## Computed formation energy, bulk modulus and shear modulus for a set of crystals that contain aluminium

The formation energy, bulk modulus and shear modulus given here for 17 crystals that contain aluminium were obtained by calculation, with PBE as the method and VASP 6.6.1 as the code. The mean atomic mass listed here is derived from the formula, not computed by the workflow.

| crystal | structure | formation energy (eV/atom) | bulk modulus (GPa) | mean atomic mass (u) | shear modulus (GPa) |
|---|---|---|---|---|---|
| SrAlCdSi2 | P3m1 | −0.1303 | 50.8 | 57 | 24 |
| TaAl | WC type | −0.1908 | 155.0 | 104 | 93 |
| TaMnAlNi | F-43m | −0.3200 | 198.1 | 80 | 69 |
| MgAl2As2 | R-3m | −0.3632 | 60.2 | 46 | 34 |
| Al3GaSbAs2P | Amm2 | −0.3748 | 63.6 | 57 | 38 |
| AlGaInP3 | P3m1 | −0.3907 | 71.5 | 51 | 41 |
| HfAl3 | I4/mmm | −0.3999 | 106.2 | 65 | 82 |
| Al4SbAsP2 | Pmm2 | −0.4313 | 68.4 | 46 | 40 |
| AlGa2AsP2 | Imm2 | −0.4467 | 73.0 | 51 | 46 |
| Al2InP3 | Imm2 | −0.4920 | 74.3 | 44 | 41 |
| Al3As2P | Cc | −0.5322 | 72.3 | 44 | 42 |
| TaMnAlRh | F-43m | −0.5591 | 218.5 | 91 | 115 |
| AlCuSeS | R3m | −0.6561 | 39.5 | 50 | 23 |
| AlAgSeS | Cc | −0.6885 | 57.3 | 61 | 20 |
| TaAlRu2 | Heusler | −0.7256 | 242.7 | 103 | 133 |
| AlInS3 | R32 | −0.7424 | 82.9 | 48 | 34 |
| Sc3AlN4 | P4/mmm | −1.6495 | 202.3 | 27 | 156 |

In general, a higher bulk modulus goes along with a higher shear modulus in these crystals, with some exceptions. A counterexample appears with AlInS3 and AlGaInP3: with 82.9 GPa against 71.5 GPa, AlInS3 has the higher bulk modulus, and still its shear modulus is lower, at 34 GPa compared with 41 GPa. The 4 crystals that contain tantalum have a mean bulk modulus of 203.6 GPa, while the remaining crystals average 78.6 GPa.